This step of the workflow collects the bulk modulus and estimated Vickers hardness of 8 crystals of space group P-4m2 that contain arsenic, each calculated with PBE using the unnamed code.

```
crystal   bulk modulus (GPa)  estimated Vickers hardness (GPa)
Ga2AsP                    69                                 7
Al2AsP                    75                                 7
Ga3AlAs4                  63                                 6
GaAlAs2                   64                                 6
InBAsP                    83                                 6
Al2SbAs                   57                                 5
AlInAs2                   57                                 5
GaInAs2                   54                                 5
```

The bulk modulus ranges from 54 GPa for GaInAs2 to 83 GPa for InBAsP. The bulk modulus mostly follows the estimated Vickers hardness, so that a higher estimated Vickers hardness tends to come with a higher bulk modulus. One exception is Ga2AsP compared with InBAsP: its estimated Vickers hardness is higher, 7 GPa against 6 GPa, but its bulk modulus of 69 GPa is lower than the 83 GPa of InBAsP. Among the crystals, 3 contain phosphorus. Their mean bulk modulus is 76 GPa, compared with 59 GPa for the remaining ones.